Values of lattice parameters a were calculated for 9 crystals of space group Pnnm using SCAN in VASP 6.6.1 and are tabulated here. No calculation is needed for the mean atomic mass, which is fixed by the formula.

```
crystal,a (Å),mean atomic mass (u)
FeB4,4.499,19.82
FeSe2,4.763,71.26
InS,4.780,73.44
OsSe2,4.838,116.06
MgCl2,5.750,31.74
RuSb2,5.939,114.86
CdCl2,6.026,61.10
CaCl2,6.209,36.99
SrCl2,6.617,52.84
```

At 6.617 Å, the lattice parameter a of SrCl2 is the largest in the set. The lattice parameter a of FeB4, 4.499 Å, is the smallest. The data give no clear connection between lattice parameter a and mean atomic mass. With lattice parameter a values of 4.763 Å and 4.838 Å, FeSe2 and OsSe2 are close in lattice parameter a. Their mean atomic mass values, 71.26 u and 116.06 u, are not.